**Crystals of four elements: band gap, mean nearest-neighbour distance and effective electron mass**

The table below lists the band gap, mean nearest-neighbour distance and effective electron mass of 6 crystals of four elements, calculated with PBE+U in Quantum ESPRESSO 7.5. The mean atomic mass follows from the formula, so it is not a calculated result.

```json
[
  {"crystal": "KLaTi2O6", "structure": "Fm-3m", "band gap (eV)": 2.115, "mean atomic mass (u)": 37.0, "mean nearest-neighbour distance (Å)": 2.1322, "electron mass (mₑ)": 0.67},
  {"crystal": "MgZnRh4O8", "structure": "F-43m", "band gap (eV)": 0.815, "mean atomic mass (u)": 45.0, "mean nearest-neighbour distance (Å)": 2.0410, "electron mass (mₑ)": 0.57},
  {"crystal": "LaCuSO", "structure": "P4/nmm", "band gap (eV)": 2.177, "mean atomic mass (u)": 62.6, "mean nearest-neighbour distance (Å)": 2.4199, "electron mass (mₑ)": 0.35},
  {"crystal": "ZrTiPb2O6", "structure": "Pmm2", "band gap (eV)": 2.456, "mean atomic mass (u)": 64.9, "mean nearest-neighbour distance (Å)": 2.0462, "electron mass (mₑ)": 0.34},
  {"crystal": "HfTiPb2O6", "structure": "Pmm2", "band gap (eV)": 2.472, "mean atomic mass (u)": 73.7, "mean nearest-neighbour distance (Å)": 2.0588, "electron mass (mₑ)": 0.33},
  {"crystal": "HfTiPb2O6", "structure": "P4mm", "band gap (eV)": 2.518, "mean atomic mass (u)": 73.7, "mean nearest-neighbour distance (Å)": 2.0641, "electron mass (mₑ)": 0.33}
]
```

For the 3 crystals in the table that contain lead, the mean effective electron mass comes to 0.33 mₑ. The remaining crystals have a mean of 0.53 mₑ.